The table below lists minimum direct gaps for 13 crystals that contain scandium, calculated with r2SCAN in VASP. All calculations use structures relaxed previously with LDA. The mean atomic mass is not a calculated result. It follows directly from the formula.

```
crystal    structure  minimum direct gap (eV)  mean atomic mass (u)
ScAlN2        P4/mmm                    1.058                  25.0
Ba2ScTaO6     P4/mmm                    1.523                  59.7
Sc5GaN6        P-3m1                    1.567                  31.5
YScAlN3         P3m1                    1.872                  33.8
Sc2TiGeO6         R3                    1.977                  30.6
YScGaN3         P3m1                    2.185                  40.9
LaSc2BiO6      P-3m1                    2.631                  53.4
ScNbPb2O6       Pmm2                    2.671                  64.8
ScHf2NbO8       Cmm2                    3.209                  51.9
LaYSc2O6       P-3m1                    3.798                  41.4
YScTa2O8          C2                    4.412                  52.0
La2ScAlO6        R-3                    5.064                  44.6
Sc3GaO6           R3                    5.130                  30.1
```

In this set, minimum direct gap does not follow mean atomic mass in any clear way. Of all entries, Sc3GaO6 has the largest minimum direct gap, at 5.130 eV. ScAlN2 has the smallest, at 1.058 eV.